Computed values: change in volume per atom and distance to the site's neighbours of point defects in crystals that contain tin

This table holds calculated change in volume per atom and distance to the site's neighbours for 10 point defects in crystals that contain tin. The method was CHGNet 0.3.0, run in the chgnet package.

| crystal | crystal structure | defect | change in volume (%) | mean distance to neighbours (Å) |
|---|---|---|---|---|
| Ca3SnO | Pm-3m | Sb-doped, cell of 40 atoms | −0.66 | 3.43 |
| SrGaSnH | P3m1 | Bi-doped, cell of 36 atoms | 1.07 | 2.96 |
| ZnAg2SnS4 | Pmn2_1 | Br-doped, cell of 32 atoms | 2.23 | 2.93 |
| AuSn | NiAs type | 6.25% Pd | −1.06 | 2.90 |
| Ni4CuAgSn2 | R-3m | 25% Mn | 3.89 | 2.88 |
| Cu3Sn | P6_3/mmc | 16.7% Co | −2.14 | 2.72 |
| CuAuSn8 | C222 | Fe-doped, cell of 40 atoms | −0.95 | 2.67 |
| SnS2 | Fd-3m | 25% Si | −4.75 | 2.35 |
| Cu2ZnSnS4 | I-4 | Mo-doped, cell of 40 atoms | −1.08 | 2.29 |
| SiSn3C4 | Amm2 | 25% B | −1.92 | 1.74 |

On the whole, a crystal with a larger change in volume per atom also has a larger distance to the site's neighbours. This is a tendency, not a law. Compare Ni4CuAgSn2 with 25% Mn and Sb-doped Ca3SnO. Ni4CuAgSn2 with 25% Mn has the larger change in volume per atom, 3.89 % against −0.66 %. But its distance to the site's neighbours, 2.88 Å, is smaller than the 3.43 Å of Sb-doped Ca3SnO. The same happens with Mo-doped Cu2ZnSnS4 and Cu3Sn with 16.7% Co. Of the two, Mo-doped Cu2ZnSnS4 has the larger change in volume per atom: −1.08 % as against −2.14 %. But the distance to the site's neighbours of Mo-doped Cu2ZnSnS4 is smaller than that of Cu3Sn with 16.7% Co, at 2.29 Å as against 2.72 Å.